For 10 point defects in crystals that contain iridium we calculated the density of states near the Fermi level, change in volume per atom and distance to the site's neighbours with PBE, using VASP. The results are collected in the table below.

```
crystal     crystal structure                      defect  DOS within 0.4 eV of the Fermi level (states/eV per atom)  change in volume (%)  mean distance to neighbours (Å)
Ir5Sn7                   I4mm                    14.3% Sb                                                       0.29                  0.40                             3.03
NiIrSi2                  Pmm2                    8.33% Sn                                                       0.33                  3.13                             2.52
PtIrO4                P-42_1m  Cl-doped, cell of 24 atoms                                                       0.59                  4.68                             2.23
IrWO4                    Cmmm  Cr-doped, cell of 24 atoms                                                       0.37                 -1.58                             2.01
Lu2AgIrBi2                R3m  Co-doped, cell of 24 atoms                                                       0.17                 -1.33                             2.80
PtIr3                    Cmmm  Au-doped, cell of 32 atoms                                                       1.24                  0.41                             2.78
NiPd2IrGe2             P4/nmm                      25% In                                                       0.37                  4.54                             2.70
LaIr2As2               P4/nmm  Ga-doped, cell of 30 atoms                                                       0.52                  0.29                             2.60
PdIrGe                  P-62m  As-doped, cell of 27 atoms                                                       0.68                  0.13                             2.67
Y5Ir3                  P4/ncc  La-doped, cell of 32 atoms                                                       0.68                  0.74                             3.18
```

The distance to the site's neighbours gives no useful indication of the density of states near the Fermi level for the crystals listed here. With distances to the site's neighbours of 2.80 Å and 2.78 Å, Co-doped Lu2AgIrBi2 and Au-doped PtIr3 are nearly matched, but the density of states near the Fermi level of Co-doped Lu2AgIrBi2 is 0.17 states/eV per atom and that of Au-doped PtIr3 is 1.24 states/eV per atom. Values of the distance to the site's neighbours range from 2.01 Å for Cr-doped IrWO4 to 3.18 Å for La-doped Y5Ir3.